Table entries give the effective electron mass and density of states near the Fermi level for 6 crystals of three elements. These values come from rev-vdW-DF2 calculations carried out in VASP 6.6.1. Mean atomic masses are taken from the formula of each crystal.

| crystal | structure | electron mass (mₑ) | DOS within 0.2 eV of the Fermi level (states/eV per atom) | mean atomic mass (u) |
|---|---|---|---|---|
| Sc2SnTe4 | R-3m | 1.00 | 0.896 | 103 |
| BiFeO3 | P4mm | 1.72 | 0.317 | 63 |
| GeBi2Te4 | R-3m | 0.12 | 0.269 | 143 |
| Zr2SeS3 | P3m1 | 0.67 | 0.264 | 60 |
| ZnGeO2 | P4/nmm | 0.50 | 0.144 | 43 |
| ScBN2 | P3m1 | 1.01 | 0.139 | 21 |

- The density of states near the Fermi level ranges from 0.139 states/eV per atom for ScBN2 to 0.896 states/eV per atom for Sc2SnTe4.
- The table shows a tendency for the density of states near the Fermi level to grow as the mean atomic mass grows.
- The tendency does not hold for GeBi2Te4 and Sc2SnTe4. Of the two, GeBi2Te4 has the higher mean atomic mass, at 143 u compared with 103 u. Its density of states near the Fermi level, however, is lower: 0.269 states/eV per atom compared with 0.896 states/eV per atom.